The table below gives the maximum zone-centre phonon frequency without LO shift, mean nearest-neighbour distance and formation energy of 18 crystals of space group Amm2, calculated with SevenNet-l3i5 in SevenNet 0.13.0. The calculations do not indicate whether all the crystals can be prepared, and some have so far existed only on paper.

```
crystal	max. phonon at Γ, no LO shift (cm⁻¹)	mean nearest-neighbour distance (Å)	formation energy (eV/atom)
Mg14SiAs	234.7	2.972	0.0087
Fe4Ge7Sn	257.8	2.506	-0.0595
Mn3Ni3Sn2	296.3	2.506	-0.0629
Zn3CdSe4	201.5	2.498	-0.6303
RuPbSO3	433.3	2.073	-0.6330
HfTi4Nb5Si6	390.2	2.619	-0.7612
KNa2Se3	242.0	2.816	-0.8772
Zr2HfRuN2	552.3	2.161	-0.8994
Ca2Zr2Se5S	359.6	2.692	-1.3579
BaSrRu2O6	548.8	2.140	-1.6871
K2NbSbO6	751.4	2.147	-1.9862
BaCaNb2O6	600.4	2.166	-2.7149
CsLuTi2O6	702.4	1.996	-2.8567
KScZr2O6	758.8	2.113	-2.9821
Zr2HfNbO8	648.9	2.073	-3.0731
SrCaTi2O6	746.8	2.019	-3.1189
ZrHf2NbO8	661.3	2.059	-3.1261
KScHf2O6	776.6	2.100	-3.1271
```

The values of formation energy span the interval between KScHf2O6, with -3.1271 eV/atom, and Mg14SiAs, with 0.0087 eV/atom. Where the formation energy is higher, the maximum zone-centre phonon frequency without LO shift is generally lower. K2NbSbO6 is an exception: its formation energy is higher than that of Zr2HfNbO8 (-1.9862 eV/atom against -3.0731 eV/atom), yet its maximum zone-centre phonon frequency without LO shift is higher (751.4 cm⁻¹ against 648.9 cm⁻¹). KScZr2O6 and ZrHf2NbO8 likewise break the trend. The formation energy of KScZr2O6 is higher, at -2.9821 eV/atom compared with -3.1261 eV/atom, whereas its maximum zone-centre phonon frequency without LO shift is higher: 758.8 cm⁻¹ against 661.3 cm⁻¹ for ZrHf2NbO8. Compare Zn3CdSe4 and RuPbSO3: the formation energy differs little (-0.6303 eV/atom against -0.6330 eV/atom), while the maximum zone-centre phonon frequency without LO shift differs markedly (201.5 cm⁻¹ against 433.3 cm⁻¹). The mean formation energy is -2.5305 eV/atom for the 10 crystals that contain oxygen and -0.5800 eV/atom for the remainder.